# Formation energy and elastic constant C12 for a set of crystals of space group I4/m that contain oxygen

Listed here are 6 crystals of space group I4/m that contain oxygen together with their formation energy and elastic constant C12, each obtained from a SevenNet-0 calculation in SevenNet 0.13.0.

\begin{tabular}{lrr}
\hline
crystal & formation energy (eV/atom) & C12 (GPa) \\
\hline
Cd4HgO5 & -0.871 & 103 \\
Na4RuO4 & -1.262 & 39 \\
Na4TaO4 & -1.820 & 33 \\
Sr2LiRuO6 & -1.915 & 61 \\
Sr2CuTeO6 & -1.838 & 76 \\
Na4PtO4 & -1.193 & 12 \\
\hline
\end{tabular}

In this table, the formation energy and the elastic constant C12 show no clear relation to each other. Of all entries, Sr2LiRuO6 has the lowest formation energy at −1.915 eV/atom, and Cd4HgO5 the highest at −0.871 eV/atom. Although their formation energies are close (−1.820 eV/atom for Na4TaO4, −1.838 eV/atom for Sr2CuTeO6), the elastic constants C12 of Na4TaO4 and Sr2CuTeO6 differ clearly: 33 GPa against 76 GPa.